The table below lists the elastic constant C13, density and Poisson's ratio of 19 crystals of space group P4/mmm that contain oxygen, all calculated with MACE-MPA-0 in MACE 0.3.16.

| crystal | C13 (GPa) | density (g/cm³) | Poisson's ratio |
|---|---|---|---|
| Ba2ZrHfO6 | 84.54 | 7.020 | 0.254 |
| KSn2BiO6 | 87.51 | 7.039 | 0.278 |
| Ba2TiRuO6 | 119.96 | 6.487 | 0.290 |
| LaTi2AgO6 | 142.02 | 6.035 | 0.313 |
| LaTiSeO2 | 48.53 | 6.143 | 0.370 |
| BaSrPb2O6 | 54.31 | 7.583 | 0.287 |
| Ca2CuAsO4 | 24.89 | 4.433 | 0.307 |
| Sr2ZrNbO6 | 81.96 | 5.327 | 0.290 |
| SrRuSO2 | 62.45 | 5.198 | 0.386 |
| K2TaNbO6 | 72.22 | 5.629 | 0.235 |
| LuScAl2O6 | 110.00 | 6.332 | 0.240 |
| KLaHf2O6 | 105.29 | 7.474 | 0.279 |
| YScAl2O6 | 116.51 | 4.756 | 0.259 |
| CaRhSO2 | 39.67 | 4.374 | 0.317 |
| HfAl2GeO6 | 132.42 | 6.672 | 0.287 |
| Y2Sc2O | 57.54 | 4.304 | 0.240 |
| ScPb2AsO6 | 81.49 | 8.004 | 0.292 |
| CaSnSO2 | 31.14 | 4.330 | 0.249 |
| SrAgO2 | 20.59 | 6.157 | 0.287 |

Across these entries, the Poisson's ratio does not follow the elastic constant C13 in any recognizable way. The Poisson's ratio is highest for SrRuSO2, at 0.386, and lowest for K2TaNbO6, at 0.235.